## Crystals of space group P3m1 that contain selenium, calculated net spin moments per atom

The table below lists net spin moments per atom for 6 crystals of space group P3m1 that contain selenium, calculated with PBE in CP2K. Crystal structures were relaxed beforehand with PBEsol. The mean atomic mass is not a calculated result. It follows from the formula.

| crystal | mean atomic mass (u) | net moment per atom (μB) |
|---|---|---|
| Mn2CuSe2S | 60.6 | 1.4 |
| Mn2PdSe2S | 67.7 | 1.3 |
| CoHgSeO | 88.6 | 0.5 |
| ZnCrSe2 | 68.8 | 1.0 |
| MnZnSe2 | 69.6 | 1.2 |
| MnHgSeS | 91.6 | 1.2 |

The largest net spin moment per atom in the table belongs to Mn2CuSe2S at 1.4 μB, the smallest to CoHgSeO at 0.5 μB. Crystals with a larger net spin moment per atom mostly have a lower mean atomic mass. An exception: MnHgSeS has a net spin moment per atom of 1.2 μB against 1.0 μB for ZnCrSe2, so the larger value, but a mean atomic mass of 91.6 u against 68.8 u, which is higher. The 3 crystals that contain sulfur have a mean net spin moment per atom of 1.3 μB. The others average 0.9 μB.